### Computed mean nearest-neighbour distance, formation energy and density for crystals of space group Pm-3m

Below are 14 crystals of space group Pm-3m. Their mean nearest-neighbour distance, formation energy and density were calculated with PBEsol. The program was VASP 6.6.1. The column with the mean atomic mass needs no calculation. The formula determines it.

```
crystal,mean atomic mass (u),mean nearest-neighbour distance (Å),formation energy (eV/atom),density (g/cm³)
Na4HI3,59.21,3.120,-1.00,3.24
Y4P3S,60.08,2.783,-1.86,4.63
Sn4As3P,91.32,2.834,-0.10,6.66
CdCu3O4,45.88,2.175,-0.52,7.40
Mg3GaN,31.33,2.305,-0.44,3.37
SrMg3Se4,59.55,2.852,-1.33,4.26
Au3IrN,159.43,2.277,1.05,17.80
Fe4P,50.87,2.211,0.46,6.21
Sc3TiN4,29.85,2.199,-2.05,4.66
LaPb3Te4,158.86,3.233,-0.64,7.81
Ba4S3O,82.69,3.090,-2.13,4.66
Y3GaC,69.69,2.602,-0.52,5.21
Ca3GeO,41.77,2.532,-1.63,3.39
HgPb3Te4,166.57,3.172,-0.26,8.66
```

As a rule, a higher density goes with a higher mean atomic mass in this table. The tendency does not hold for Sc3TiN4 and Na4HI3. The density of Sc3TiN4 is 4.66 g/cm³, that of Na4HI3 is 3.24 g/cm³. The mean atomic mass of Sc3TiN4 is 29.85 u, that of Na4HI3 is 59.21 u, so it is lower for Sc3TiN4. Compare Na4HI3 with Sc3TiN4. Na4HI3 has the heavier atoms. But its volume per atom is 30.359 Å³, while that of Sc3TiN4 is 10.630 Å³. Because density is mass over volume, the larger volume makes Na4HI3 the less dense crystal. Compare CdCu3O4 with Ba4S3O. The density is 7.40 g/cm³ for CdCu3O4 and 4.66 g/cm³ for Ba4S3O. CdCu3O4 thus has the higher density. Its mean atomic mass is nevertheless lower, with 45.88 u versus 82.69 u. This is another exception. Ba4S3O is less dense than CdCu3O4 even with heavier atoms. Density is the mean atomic mass divided by the volume per atom. The volume per atom is 29.496 Å³ for Ba4S3O and 10.292 Å³ for CdCu3O4. The volume difference is what makes Ba4S3O less dense. The highest density in the table belongs to Au3IrN, at 17.80 g/cm³. The lowest belongs to Na4HI3, at 3.24 g/cm³.